### Table of volume per atom, formation energy, Young's modulus and bulk modulus for crystals of four elements

Below are PBE values of volume per atom, formation energy, Young's modulus and bulk modulus for 14 crystals of four elements, all calculated with the unnamed code.

\begin{tabular}{lrrrrr}
\hline
crystal & structure & volume per atom (Å³) & formation energy (eV/atom) & Young's modulus (GPa) & bulk modulus (GPa) \\
\hline
HfTi5W2C8 & C2/m & 10.53 & -0.6918 & 480.98 & 274.6 \\
Al3GaB2N6 & Cm & 9.14 & -0.9180 & 319.98 & 223.5 \\
KScTi2O6 & Fm-3m & 11.61 & -2.6499 & 247.06 & 178.3 \\
LuScTa2O8 & C2 & 11.73 & -3.1569 & 168.34 & 157.5 \\
MgGeSn2O6 & R3 & 12.71 & -1.6289 & 119.01 & 118.1 \\
LaGaBi2O6 & R3 & 15.31 & -1.8122 & 90.93 & 91.5 \\
Lu3ScAu4Sn4 & P-43m & 24.22 & -0.7801 & 107.86 & 85.5 \\
KSn2BiO6 & C2/m & 18.61 & -1.4086 & 82.94 & 79.2 \\
Cd3Hg2Se2S3 & R3m & 27.82 & -0.4526 & 42.05 & 48.4 \\
Sr3CaHg2Sn2 & P-4m2 & 32.04 & -0.6588 & 57.42 & 31.9 \\
SiGeSnO6 & P1 & 15.23 & -1.8838 & 50.23 & 30.5 \\
Na2LiCu3Cl6 & P31m & 22.91 & -1.0899 & 17.11 & 29.3 \\
ZnHgSiTe4 & I-4 & 33.47 & -0.1944 & 35.35 & 24.7 \\
Na3PSe2S2 & Fmm2 & 23.75 & -0.8288 & 27.30 & 20.9 \\
\hline
\end{tabular}

The bulk modulus is usually higher where the Young's modulus is higher. The trend does not hold for Lu3ScAu4Sn4 and LaGaBi2O6, among others: Lu3ScAu4Sn4 has the higher Young's modulus of the two (107.86 GPa against 90.93 GPa) but a lower bulk modulus (85.5 GPa against 91.5 GPa).